The densities of states near the Fermi level of crystals that contain aluminium

The following table contains the densities of states near the Fermi level of 14 crystals that contain aluminium. These values were obtained by calculation with PW91, run in Elk 10.4.9. Relaxation of the crystal structures had been carried out beforehand with PBEsol. The mean atomic mass was determined from the chemical formula and not from the calculations.

| crystal | DOS within 0.2 eV of the Fermi level (states/eV per atom) | mean atomic mass (u) |
|---|---|---|
| VAl (WC type) | 0.713 | 38.96 |
| NbAl (WC type) | 0.697 | 59.94 |
| AlIn (R-3m) | 0.449 | 70.90 |
| TiAl3 (I4/mmm) | 0.440 | 32.20 |
| MgAl (R-3m) | 0.418 | 25.64 |
| Al2Ni (CdI2 type) | 0.416 | 37.55 |
| SrAlSi (P-6m2) | 0.409 | 47.56 |
| AlCo (CsCl type) | 0.400 | 42.96 |
| AlGa (R-3m) | 0.400 | 48.35 |
| ZrAl6W (P4/mmm) | 0.365 | 54.62 |
| AlAg (R-3m) | 0.347 | 67.43 |
| Al3Cu (I4/mmm) | 0.341 | 36.12 |
| TiAl6W (P4/mmm) | 0.335 | 49.20 |
| SrAl2Si2 (P-3m1) | 0.132 | 39.55 |

No crystal in the table exceeded VAl in density of states near the Fermi level (0.713 states/eV per atom), and none fell below SrAl2Si2 (0.132 states/eV per atom). The values did not reveal any clear connection between the mean atomic mass and the density of states near the Fermi level. With almost the same mean atomic mass (38.96 u against 39.55 u), VAl and SrAl2Si2 still differed markedly in density of states near the Fermi level (0.713 states/eV per atom against 0.132 states/eV per atom).